In this section we compare 9 crystals of space group P-43m. With r2SCAN in the unnamed code, we calculate their minimum optical phonon frequency, estimated Vickers hardness and formation energy, which the table lists.

| crystal | min. optical phonon at Γ (cm⁻¹) | estimated Vickers hardness (GPa) | formation energy (eV/atom) |
|---|---|---|---|
| Sn5C3 | 76.67 | 6.4 | 0.941 |
| Ga4PN3 | 157.86 | 13.4 | −0.394 |
| Si5Ge3 | 108.76 | 9.8 | 0.011 |
| AlIn3N4 | 123.28 | 10.4 | −0.429 |
| Al4PN3 | 254.59 | 14.5 | −1.097 |
| GaIn3N4 | 121.10 | 9.9 | −0.192 |
| In4PN3 | 97.72 | 6.8 | −0.024 |
| Si7Ge | 128.64 | 10.2 | 0.004 |
| B4PN3 | 499.59 | 41.5 | −0.594 |

The highest minimum optical phonon frequency we find is that of B4PN3, 499.59 cm⁻¹, and the lowest minimum optical phonon frequency is that of Sn5C3, 76.67 cm⁻¹. Crystals with a higher minimum optical phonon frequency tend to have a higher estimated Vickers hardness as well. The trend breaks for Si7Ge and AlIn3N4. Although the minimum optical phonon frequency of Si7Ge is higher (128.64 cm⁻¹, compared with 123.28 cm⁻¹ for AlIn3N4), the estimated Vickers hardness of Si7Ge is lower (10.2 GPa, compared with 10.4 GPa). For the minimum optical phonon frequency, we find a mean of 252.44 cm⁻¹ among the 4 crystals that contain phosphorus and a mean of 111.69 cm⁻¹ among the others.